Results for crystals of space group C2: band gap and effective electron mass

For 13 crystals of space group C2 we calculated the band gap and effective electron mass with PBE in GPAW 26.7.0, and the results are in the table below. We relaxed the structures with PBEsol first and then ran the calculations on them.

| crystal | band gap (eV) | electron mass (mₑ) |
|---|---|---|
| Si3CO8 | 5.96 | 0.649 |
| SiCO4 | 4.76 | 3.536 |
| Zr2HfO6 | 4.62 | 0.730 |
| TiGe2O6 | 4.21 | 1.513 |
| Si6GeSnO16 | 4.01 | 0.874 |
| Ge3CO8 | 3.45 | 0.531 |
| Ge2SnO6 | 2.67 | 0.396 |
| ScGa2InB4N8 | 2.58 | 0.520 |
| Ge2SeS3 | 2.04 | 0.707 |
| Si2GeS6 | 1.76 | 0.626 |
| SiGe2S6 | 1.58 | 0.534 |
| Sn3CO8 | 1.01 | 0.381 |
| AlGa3Ag4Te4Se4 | 0.49 | 0.063 |

SiCO4 comes out with the largest effective electron mass, at 3.536 mₑ, while AlGa3Ag4Te4Se4 has the smallest effective electron mass, at 0.063 mₑ. On the whole, the effective electron mass and the band gap go up together: a larger effective electron mass tends to come with a larger band gap. TiGe2O6 and Si3CO8 go the other way. Although the effective electron mass of TiGe2O6 (1.513 mₑ) is larger than that of Si3CO8 (0.649 mₑ), the band gap of TiGe2O6 (4.21 eV) is smaller than that of Si3CO8 (5.96 eV). Here is a series where one element moves down its group: Si3CO8 0.649 mₑ, Ge3CO8 0.531 mₑ, Sn3CO8 0.381 mₑ. The effective electron mass falls at every step.

Measured band gaps are usually larger than those from PBE.